Crystals that contain tungsten: formation energies

Listed here are 14 crystals that contain tungsten together with their formation energies. The values come from PBE calculations run in SIESTA 5.4.2. Unlike the other columns, the mean atomic mass is taken from the formula, not calculated.

| crystal | formation energy (eV/atom) | mean atomic mass (u) |
|---|---|---|
| AuW (CsCl type) | 0.8360 | 190.41 |
| WSe3 (P6/mmm) | 0.2060 | 105.19 |
| NbCrW2As2 (P4mm) | 0.0012 | 110.40 |
| TaW2 (Fmmm) | -0.0687 | 182.88 |
| TaW (CsCl type) | -0.0973 | 182.39 |
| NbCrW2AsP (P4mm) | -0.1155 | 103.08 |
| Cr3Al2WC2 (P3m1) | -0.1490 | 52.23 |
| TaWB4 (P-6m2) | -0.5288 | 68.00 |
| WSeO6 (P4/mmm) | -0.7605 | 44.85 |
| TaNbWP3 (Amm2) | -0.8105 | 91.77 |
| Hf2TiWN4 (P2/m) | -1.4628 | 80.59 |
| ZrCo2WO8 (Amm2) | -1.7364 | 43.41 |
| ZrGa2WO8 (Amm2) | -2.1115 | 45.21 |
| HfTiW2O8 (P1) | -2.4606 | 60.17 |

Among these crystals, AuW has the highest formation energy (0.8360 eV/atom) and HfTiW2O8 the lowest (-2.4606 eV/atom). On the whole, the formation energy and the mean atomic mass rise together: a higher formation energy mostly goes with a higher mean atomic mass.

One exception is Cr3Al2WC2. Its formation energy of -0.1490 eV/atom is higher than the -0.8105 eV/atom of TaNbWP3, but its mean atomic mass, 52.23 u, is lower than that of TaNbWP3, 91.77 u. Of the crystals listed, 4 contain oxygen. Their mean formation energy is -1.7672 eV/atom, compared with -0.2189 eV/atom for the others.